Crystals that contain oxygen and their density of states near the Fermi level, density, band gap and mean nearest-neighbour distance

The following table contains calculated density of states near the Fermi level, density, band gap and mean nearest-neighbour distance for 10 crystals that contain oxygen. All calculations used LAK and were run in VASP.

| crystal | DOS within 0.2 eV of the Fermi level (states/eV per atom) | density (g/cm³) | band gap (eV) | mean nearest-neighbour distance (Å) |
|---|---|---|---|---|
| In2O (Pn-3m) | 0.42 | 6.113 | 0.000 | 2.21 |
| SbO2 (rutile) | 0.30 | 6.203 | 0.000 | 2.14 |
| KLaNb2O6 (I-42m) | 0.30 | 5.719 | 0.000 | 2.17 |
| Mg3CuO4 (Pm-3m) | 0.17 | 4.448 | 0.000 | 2.11 |
| CrSeO6 (P4/mmm) | 0.45 | 4.067 | 0.000 | 1.78 |
| Ba2TaSnO6 (P4/mmm) | 0.10 | 7.442 | 0.000 | 2.23 |
| TaVO4 (I-4m2) | 0.06 | 6.572 | 0.000 | 1.99 |
| BaSrTa2O6 (P4/mmm) | 0.26 | 8.233 | 0.000 | 2.21 |
| WO2 (rutile) | 0.32 | 10.628 | 0.000 | 1.98 |
| ZrCdO3 (cubic perovskite) | 0.19 | 5.910 | 0.000 | 2.24 |

The values of density span the interval between 4.067 g/cm³, for CrSeO6, and 10.628 g/cm³, for WO2. The density and the density of states near the Fermi level do not appear to be correlated in any obvious way for these crystals.